The following table holds 12 palladium vacancies together with their maximum shift of a host atom and defect formation energy, all calculated by me with r2SCAN in the unnamed code.

\begin{tabular}{lrrrr}
\hline
crystal & crystal structure & defect & max. shift of a host atom (Å) & defect formation energy (eV) \\
\hline
NbCuPd6 & P4/mmm & Pd vacancy (next to 4 Nb and 8 Pd), cell of 31 atoms & 0.072 & 1.654 \\
LuPd3 & Cu3Au type & Pd vacancy, cell of 31 atoms & 0.050 & 0.476 \\
Pd5GeSn & P4/mmm & Pd vacancy (12-fold site), cell of 27 atoms & 0.041 & 1.173 \\
NiPd2PtSi4 & Pm & Pd vacancy (next to 2 Pd, 2 Pt and 6 Si), cell of 31 atoms & 0.260 & 2.154 \\
BaPd2As2 & P4/mmm & Pd vacancy, cell of 29 atoms & 0.059 & 0.788 \\
K2PdC2 & P-3m1 & Pd vacancy, cell of 29 atoms & 0.096 & 1.562 \\
Mg4Pd3 & R-3 & Pd vacancy, cell of 27 atoms & 0.191 & 0.183 \\
Pd2Pt & P-3m1 & Pd vacancy (next to 6 Pd and 6 Pt), cell of 23 atoms & 0.067 & 0.855 \\
ScPd7As2 & I4/mmm & Pd vacancy (10-fold site), cell of 29 atoms & 0.081 & 0.711 \\
Pd & I4/mmm & Pd vacancy, +1\% biaxial strain in the (001) plane, cell of 26 atoms & 0.044 & 1.294 \\
LaScPd6 & P4/mmm & Pd vacancy (next to 8 Pd and 4 Sc), cell of 31 atoms & 0.062 & 1.881 \\
TlPd3 & I4/mmm & Pd vacancy (site 1 of 3), cell of 31 atoms & 0.087 & 0.985 \\
\hline
\end{tabular}

The defect formation energy and the maximum shift of a host atom do not appear to be related in any clear way here. I find the largest maximum shift of a host atom for the Pd vacancy in NiPd2PtSi4 (0.260 Å) and the smallest for the Pd vacancy in Pd5GeSn (0.041 Å). I treat the defects as neutral and take the pure elements as the source and sink of exchanged atoms.